The following table summarizes calculated density and volume per atom for 12 crystals of two elements. The calculations employed PBE as implemented in VASP. The mean atomic mass is not a computed quantity but follows directly from the chemical formula.

```
crystal           mean atomic mass (u)  density (g/cm³)  volume per atom (Å³)
TaAs3 (P6_3/mmc)                 101.4             8.89                 18.95
Be2S (P4/mmm)                     16.7             2.18                 12.72
Be2P (I4_1/amd)                   16.3             2.43                 11.16
AuRe2 (I4/mmm)                   189.8            19.72                 15.98
MoH3 (ReO3 type)                  24.7             3.74                 10.99
Ta2Ag (P6/mmm)                   156.6            14.10                 18.44
Sr2P (rutile)                     68.7             2.92                 39.11
SnSe (P4/mmm)                     98.8             6.57                 24.99
Li3C8 (P6/mmm)                    10.6             2.42                  7.30
ZrH4 (P4/mmm)                     19.1             4.94                  6.40
ZrSi2 (P6/mmm)                    49.1             4.87                 16.76
MoGe (P6/mmm)                     84.3             7.87                 17.78
```

Crystals with a higher mean atomic mass tend to have a higher density. One departure from the trend concerns Sr2P and ZrH4: the mean atomic mass of Sr2P is higher (68.7 u versus 19.1 u), yet its density (2.92 g/cm³) is lower than that of ZrH4 (4.94 g/cm³). Density depends on both mean atomic mass and volume per atom. In the case of Sr2P and ZrH4, the heavier atoms of Sr2P are more than offset by its volume per atom of 39.11 Å³, compared with 6.40 Å³ for ZrH4, so that Sr2P is the less dense of the two. The highest density in the table, 19.72 g/cm³, belongs to AuRe2, and the lowest, 2.18 g/cm³, to Be2S.